Table 1 lists the defect formation energy, maximum shift of a host atom, outward shift of the neighbours and gap between filled and empty levels of 6 point defects in crystals that contain lead, calculated at the r2SCAN level with VASP 6.6.1.

```
crystal     crystal structure                                             defect  defect formation energy (eV)  max. shift of a host atom (Å)  mean outward shift of neighbours (Å)  gap between filled and empty levels (eV)
PbBi2Se4                    –                Bi vacancy, sheet, cell of 27 atoms                           2.7                           1.05                                 0.289                                     0.000
SnPb2Se3                P-3m1                       Pb vacancy, cell of 23 atoms                           1.4                           0.26                                 0.175                                     0.295
Pb5Se2S3                 R-3m         Pb vacancy (site 2 of 3), cell of 29 atoms                           2.5                           0.17                                 0.106                                     0.000
HgPbS2                    R3m                Hg-on-Pb antisite, cell of 28 atoms                           1.0                           0.38                                 0.080                                     1.145
Si2PbC3                  P3m1          C vacancy (site 4 of 6), cell of 35 atoms                           4.2                           0.35                                -0.032                                     0.000
Ge2PbTe2Se               P3m1  Se-on-Te antisite (6-fold site), cell of 24 atoms                          -0.2                           0.13                                -0.069                                     0.794
```

Crystals with a larger gap between filled and empty levels tend to have a lower defect formation energy. Exceptions do occur. The Hg-on-Pb antisite in HgPbS2 has a larger gap between filled and empty levels than the Se-on-Te antisite in Ge2PbTe2Se (1.145 eV against 0.794 eV), yet its defect formation energy is higher (1.0 eV against -0.2 eV).